Here we turn to 17 crystals that contain silicon. Their Poisson's ratio, maximum zone-centre phonon frequency without LO shift, shear modulus and transverse speed of sound, as listed in the table, come from calculations with PBEsol performed in CP2K.

| crystal | structure | Poisson's ratio | max. phonon at Γ, no LO shift (cm⁻¹) | shear modulus (GPa) | transverse speed of sound (km/s) |
|---|---|---|---|---|---|
| SiGeO4 | Cmmm | 0.240 | 851.73 | 153 | 5.44 |
| Si3SnC4 | P-43m | 0.188 | 764.11 | 148 | 5.78 |
| TaCoSi | half-Heusler | 0.265 | 347.44 | 123 | 3.46 |
| RuSi | CsCl type | 0.308 | 239.16 | 120 | 3.74 |
| NbCoSi | half-Heusler | 0.269 | 337.87 | 113 | 4.07 |
| MoSiC2 | P3m1 | 0.300 | 776.62 | 103 | 4.41 |
| ZnSiN2 | P3m1 | 0.282 | 989.07 | 93 | 4.39 |
| Ti2TaVSi4 | Pmmm | 0.305 | 413.86 | 73 | 3.36 |
| TaSi2B | P3m1 | 0.318 | 500.09 | 70 | 3.05 |
| Ni2Pd2Si3Ge | Pm | 0.316 | 410.04 | 68 | 3.04 |
| TiSi | Cmmm | 0.319 | 363.65 | 59 | 3.65 |
| SrPtSi3 | I4mm | 0.273 | 374.40 | 58 | 2.95 |
| TiCoSi | half-Heusler | 0.363 | 322.16 | 52 | 3.14 |
| Si5Sn | P3m1 | 0.250 | 482.68 | 45 | 3.79 |
| HfSiS4 | I4_1/amd | 0.293 | 578.64 | 45 | 3.17 |
| SiGeSe2S2 | C2 | 0.225 | 508.86 | 15 | 2.05 |
| PtMoSi | half-Heusler | 0.477 | 265.69 | 10 | 0.97 |

The transverse speed of sound ranges from 0.97 km/s for PtMoSi to 5.78 km/s for Si3SnC4. Crystals with a higher transverse speed of sound tend to have a higher shear modulus as well. The tendency is not without exceptions. Thus Si5Sn has a higher transverse speed of sound than TaSi2B (3.79 km/s against 3.05 km/s), yet its shear modulus is lower: 45 GPa compared with 70 GPa. A further exception is provided by ZnSiN2 and TaCoSi. Although ZnSiN2 has the higher transverse speed of sound (4.39 km/s against 3.46 km/s), its shear modulus is lower than that of TaCoSi (93 GPa against 123 GPa). Between RuSi and Si5Sn, the transverse speed of sound hardly differs (3.74 km/s compared with 3.79 km/s), while the shear modulus differs markedly (120 GPa compared with 45 GPa).